Density, longitudinal speed of sound and transverse speed of sound for a set of crystals that contain sulfur

Below are the density, longitudinal speed of sound and transverse speed of sound of 12 crystals that contain sulfur. All values were calculated with SevenNet-l3i5, using SevenNet.

| crystal | density (g/cm³) | longitudinal speed of sound (km/s) | transverse speed of sound (km/s) |
|---|---|---|---|
| LiInS2 (I4_1/amd) | 3.99 | 4.7 | 2.73 |
| Zn7SeS6 (R3m) | 4.17 | 5.0 | 2.61 |
| LiScNbS4 (P2/m) | 3.31 | 4.6 | 2.58 |
| MgZn2SeS2 (P3m1) | 3.70 | 4.9 | 2.39 |
| Na4SiGeS6 (Cm) | 2.11 | 4.3 | 2.16 |
| BaSO3 (Pnma) | 4.21 | 3.9 | 2.06 |
| LaLuSO2 (P3m1) | 5.82 | 3.5 | 1.80 |
| GaCuHg2S4 (Aem2) | 6.05 | 3.8 | 1.79 |
| Pb5Se4S (Immm) | 7.80 | 3.1 | 1.67 |
| GaAgHg2S4 (Pmn2_1) | 5.96 | 3.5 | 1.64 |
| Pb2TeS (P4/mmm) | 7.56 | 3.0 | 1.62 |
| ZnHgSeS (R3m) | 6.18 | 3.4 | 1.60 |

The highest density belongs to Pb5Se4S (7.80 g/cm³), the lowest density to Na4SiGeS6 (2.11 g/cm³). The longitudinal speed of sound tends to fall as the density rises. An exception: Zn7SeS6, with a higher density than Na4SiGeS6 (4.17 g/cm³ against 2.11 g/cm³), has a longitudinal speed of sound of 5.0 km/s, which is higher than the 4.3 km/s of Na4SiGeS6. For Zn7SeS6, the density is 4.17 g/cm³ and the longitudinal speed of sound is 5.0 km/s. For BaSO3, these are 4.21 g/cm³ and 3.9 km/s. The density is nearly the same, the longitudinal speed of sound clearly is not.